**Distance to the site's neighbours and change in volume per atom for a set of point defects in crystals that contain phosphorus**

PBEsol calculations in GPAW 26.7.0 gave the distance to the site's neighbours and change in volume per atom listed here for 10 point defects in crystals that contain phosphorus.

| crystal | crystal structure | defect | mean distance to neighbours (Å) | change in volume (%) |
|---|---|---|---|---|
| NbP | WC type | 5.56% Cr, +1.5% biaxial strain in the (0001) plane | 2.45 | -0.8 |
| LaFe4P12 | Im-3 | 12.5% Ru | 2.33 | 1.4 |
| CdGeP2 | I-42d | 25% In | 2.56 | 2.1 |
| In5As2P3 | Cm | 16.7% Sn | 2.75 | 3.1 |
| HfRuP | P-62m | S-doped, cell of 27 atoms | 2.60 | -0.2 |
| In2CuPS2 | I-4m2 | 25% As | 2.48 | 2.1 |
| Al2B3P5 | Cm | Hg-doped, cell of 30 atoms | 2.43 | 4.6 |
| Al5As4P | I-4m2 | Pb-doped, cell of 50 atoms | 2.75 | 1.6 |
| In3AsP2 | I4/mmm | Zn-doped, cell of 30 atoms | 2.64 | -1.3 |
| TaNbP2 | Imm2 | 20% Hf | 2.57 | 1.3 |

Here change in volume per atom and distance to the site's neighbours vary without a clear connection. The 3 crystals that contain arsenic average 2.71 Å in distance to the site's neighbours, the others 2.49 Å.